Collected here are the change in volume per atom and distance to the site's neighbours of 16 point defects in crystals that contain sulfur, as obtained from PBE+D3(BJ) calculations in VASP.

```
crystal     crystal structure                                                             defect  change in volume (%)  mean distance to neighbours (Å)
WMoTeS3                  P3m1                                                           16.7% Bi                 4.560                            2.939
ZrHfSeS3                 P3m1                                         Sb-doped, cell of 36 atoms                 0.380                            2.934
CuBiSCl2                 Cmcm                                                             25% Br                 5.484                            2.912
HfSeS                   P-6m2                                         Te-doped, cell of 24 atoms                 1.359                            2.884
WMoSeS3                  P3m1                                                            3.7% Bi                 1.809                            2.829
HfSnSe3S                 P3m1                                                           16.7% Br                 0.069                            2.787
Ga2In2Se3S               P3m1                                         Br-doped, cell of 32 atoms                 1.878                            2.778
Sn2SeS3                  C2/m                                                           16.7% As                 0.934                            2.754
Mo4Te4Se3S               P3m1                                          I-doped, cell of 36 atoms                -0.144                            2.753
ReMo3Se2S6                 Cm                                                           8.33% Cl                 1.491                            2.686
NbSn2S6                 P-3m1                                                             25% In                -0.551                            2.589
SnSeS                    P3m1                                         Nb-doped, cell of 24 atoms                -0.951                            2.510
HfNbS4                  P-3m1                                         Ta-doped, cell of 24 atoms                 0.127                            2.482
HfSnS4                  P-3m1                                          N-doped, cell of 24 atoms                -3.078                            2.061
NbS2                CdI2 type  N-doped, +1% biaxial strain in the (0001) plane, cell of 27 atoms                 0.082                            2.016
WSeS                   P6_3mc                                          N-doped, cell of 24 atoms                -1.131                            2.012
```

A tendency can be seen for the distance to the site's neighbours to be larger in crystals whose change in volume per atom is larger. Br-doped Ga2In2Se3S and Sb-doped ZrHfSeS3 run against this tendency: the change in volume per atom of Br-doped Ga2In2Se3S is larger (1.878 % against 0.380 %), yet its distance to the site's neighbours is smaller (2.778 Å against 2.934 Å). Another counterexample is provided by ReMo3Se2S6 with 8.33% Cl and HfSnSe3S with 16.7% Br. With 1.491 %, ReMo3Se2S6 with 8.33% Cl has a larger change in volume per atom than HfSnSe3S with 16.7% Br, which has 0.069 %, but the distance to the site's neighbours of ReMo3Se2S6 with 8.33% Cl, 2.686 Å, is smaller than that of HfSnSe3S with 16.7% Br, 2.787 Å.